Calculated outward shift of the neighbours and maximum shift of a host atom, point defects in crystals that contain vanadium

For 14 point defects in crystals that contain vanadium I ran SevenNet-l3i5 calculations in SevenNet 0.13.0. The table gives the resulting outward shift of the neighbours and maximum shift of a host atom.

\begin{tabular}{lrrrr}
\hline
crystal & crystal structure & defect & mean outward shift of neighbours (Å) & max. shift of a host atom (Å) \\
\hline
Na3VH6O7 & R3 & Na vacancy, cell of 33 atoms & 0.145 & 0.416 \\
VW2N3 & R32 & W-on-V antisite, cell of 24 atoms & 0.043 & 0.059 \\
TaNbVN3 & P3m1 & Ta-on-V antisite, cell of 24 atoms & 0.002 & 0.058 \\
VF2 & P4\_2/mnm & V vacancy, cell of 23 atoms & 0.195 & 0.257 \\
TiVCN & R3m & N vacancy, cell of 27 atoms & 0.095 & 0.124 \\
V2AlO4 & I4\_1/amd & V vacancy, cell of 27 atoms & 0.141 & 0.203 \\
RbVBr3 & P6\_3/mmc & Rb vacancy, cell of 29 atoms & 0.040 & 0.123 \\
Ta3VO10 & P-4 & Ta vacancy (6-fold site), cell of 27 atoms & 0.199 & 0.833 \\
VFeSb & half-Heusler & Sb vacancy, cell of 23 atoms & -0.083 & 0.083 \\
TiV3Al2C2 & P3m1 & Al-on-Ti antisite, cell of 32 atoms & 0.011 & 0.027 \\
V3Al & Pm-3n & Al vacancy, cell of 31 atoms & -0.083 & 0.103 \\
Hf2TiVO8 & P2/m & O vacancy (next to 2 Hf and 1 V), cell of 23 atoms & 0.161 & 0.179 \\
TaVAl2O8 & Cm & O vacancy (site 7 of 8), cell of 35 atoms & 0.298 & 0.299 \\
VCoSi & half-Heusler & V-on-Co antisite, cell of 24 atoms & 0.056 & 0.061 \\
\hline
\end{tabular}

I split the table: 5 crystals contain oxygen, with a mean outward shift of the neighbours of 0.189 Å. The rest have a mean of 0.031 Å. Where the outward shift of the neighbours is larger, the maximum shift of a host atom is mostly larger as well. The W-on-V antisite in VW2N3 and the Al vacancy in V3Al go against this. The W-on-V antisite in VW2N3 has the larger outward shift of the neighbours (0.043 Å against -0.083 Å), yet its maximum shift of a host atom is smaller: 0.059 Å against 0.103 Å.